### On the formation energy and mean nearest-neighbour distance of crystals of space group C2/m

Collected below are the formation energy and mean nearest-neighbour distance of 9 crystals of space group C2/m, obtained from r2SCAN+D3(BJ) calculations carried out with the unnamed plane-wave code.

```
crystal      formation energy (eV/atom)  mean nearest-neighbour distance (Å)
SbS2                              -0.32                               2.3202
YSc4N5                            -2.19                               2.2223
Zr2TiTe6                          -0.97                               2.8332
Hg3Sb2S2Cl8                       -0.85                               2.5052
ZrSeS                             -1.73                               2.5962
InS                               -0.76                               2.5463
TiW2SnS8                          -0.84                               2.4205
HfTaNb2S8                         -1.40                               2.4663
Sc2S3                             -2.25                               2.5011
```

No clear relation between formation energy and mean nearest-neighbour distance emerges from this table. No crystal in the table exceeds Zr2TiTe6 in mean nearest-neighbour distance (2.8332 Å), and none falls below YSc4N5 (2.2223 Å).